This table collects the work function, density of states near the Fermi level and surface energy of 8 films that contain nitrogen. The values come from LDA calculations carried out in CP2K.

```
crystal	crystal structure	film	work function (eV)	DOS within 0.2 eV of the Fermi level (states/eV per atom)	surface energy (J/m²)
TiN(110)	rock salt	8.9 Å	3.40	0.37	3.26
ZrN(10-10)	NiAs type	10.9 Å	3.59	0.39	2.62
Ti5VN6(100)	C2/m	12.6 Å	3.33	0.44	1.57
Ti2N(001)	I4_1/amd	8.7 Å	3.77	0.55	2.36
VMoN2(10-10)	P-3m1	4.9 Å	5.12	0.55	2.66
TiMo3C2N2(11-20)	P-3m1	7.1 Å	4.32	0.57	3.59
VN(11-20)	WC type	8.1 Å	4.46	0.60	4.02
V2CN(110)	P4/mmm	6.2 Å	4.42	0.83	1.74
```

The density of states near the Fermi level and the work function broadly increase together across the table. V2CN(110) and VMoN2(10-10) depart from this. V2CN(110) has the higher density of states near the Fermi level (0.83 states/eV per atom against 0.55 states/eV per atom), yet its work function is smaller (4.42 eV against 5.12 eV).